**Bulk modulus and formation energy for a set of crystals of space group Fmm2**

The bulk modulus and formation energy listed here for 9 crystals of space group Fmm2 are calculated values. We obtained them with MACE-MPA-0 in MACE.

| crystal | bulk modulus (GPa) | formation energy (eV/atom) |
|---|---|---|
| Si3Sn | 59 | 0.1934 |
| MnFe4Co2 | 175 | 0.0199 |
| Al3InAu2 | 85 | −0.1550 |
| TiTaNbAl9 | 150 | −0.3950 |
| Mn3CoB2 | 223 | −0.4015 |
| NbVWSi6 | 225 | −0.4144 |
| NbWMoSi6 | 257 | −0.4611 |
| Al3InPd2 | 97 | −0.4859 |
| Ta3MoSi2 | 258 | −0.4948 |

As a rule, the formation energy is lower where the bulk modulus is higher. This is a tendency, not a strict law. Mn3CoB2 and Al3InPd2 go against this tendency. Mn3CoB2 has the higher bulk modulus of the two (223 GPa against 97 GPa), yet its formation energy (−0.4015 eV/atom) is higher than that of Al3InPd2 (−0.4859 eV/atom).